Calculated mean nearest-neighbour distance and Young's modulus of crystals of four elements

Using UPET with PET-OMat-S, we obtained the mean nearest-neighbour distance and Young's modulus of 9 crystals of four elements, listed below.

| crystal | structure | mean nearest-neighbour distance (Å) | Young's modulus (GPa) |
|---|---|---|---|
| Zn8Te3Se4S | P3m1 | 2.507 | 61 |
| TiCrSiC | R3m | 2.159 | 88 |
| MgBe4CdTe6 | P3 | 2.516 | 58 |
| MnFe2CoNi8 | P4mm | 2.489 | 237 |
| Al2GaIn2Sb5 | R3m | 2.739 | 57 |
| Ti2TaAl11Ni2 | P4mm | 2.706 | 167 |
| Ta2Nb3V2C7 | R3m | 2.183 | 443 |
| CdHgSeS | Ima2 | 2.616 | 42 |
| Al3CoNiCu | P4mm | 2.496 | 181 |

- The Young's modulus ranges from 42 GPa for CdHgSeS to 443 GPa for Ta2Nb3V2C7.
- Crystals with a larger mean nearest-neighbour distance tend to have a lower Young's modulus.
- Compare MnFe2CoNi8 and TiCrSiC: the mean nearest-neighbour distance is larger for MnFe2CoNi8 (2.489 Å against 2.159 Å), while the Young's modulus of MnFe2CoNi8 is higher (237 GPa against 88 GPa).
- For Zn8Te3Se4S and MnFe2CoNi8, the mean nearest-neighbour distance is almost the same (2.507 Å and 2.489 Å), while the Young's modulus differs markedly (61 GPa and 237 GPa).